Films with (0001) faces compared by mean nearest-neighbour distance and surface energy

For 10 films with (0001) faces, mean nearest-neighbour distance and surface energy were calculated with PET-MAD-S 1.6, using UPET 0.3.1. The results are collected below.

```
crystal       crystal structure    film  mean nearest-neighbour distance (Å)  surface energy (J/m²)
Fe(0001)                    hcp   9.6 Å                                 2.33                   3.17
Co3Si(0001)            P6_3/mmc   3.9 Å                                 2.36                   2.42
MoSi2(0001)              P6_222   8.8 Å                                 2.52                   1.91
TaSiGe(0001)             P3_212  11.1 Å                                 2.60                   1.97
W2Mo5(0001)                R-3m  19.0 Å                                 2.66                   3.33
WPb2(0001)               P6_222  10.2 Å                                 2.86                   0.48
Na3P(0001)             P6_3/mmc  13.2 Å                                 2.88                   0.38
Li(0001)                   R-3m  14.9 Å                                 3.06                   0.52
Zr(0001)                    hcp   7.8 Å                                 3.09                   1.79
Pb(0001)                    hcp  11.7 Å                                 3.40                   0.29
```

Most crystals with a higher surface energy have a smaller mean nearest-neighbour distance, with some exceptions. The trend does not always hold. W2Mo5(0001) has a higher surface energy than Co3Si(0001) (3.33 J/m² against 2.42 J/m²), yet its mean nearest-neighbour distance is larger: 2.66 Å compared with 2.36 Å. At 3.40 Å, the mean nearest-neighbour distance of Pb(0001) is the largest in the table. At 2.33 Å, that of Fe(0001) is the smallest.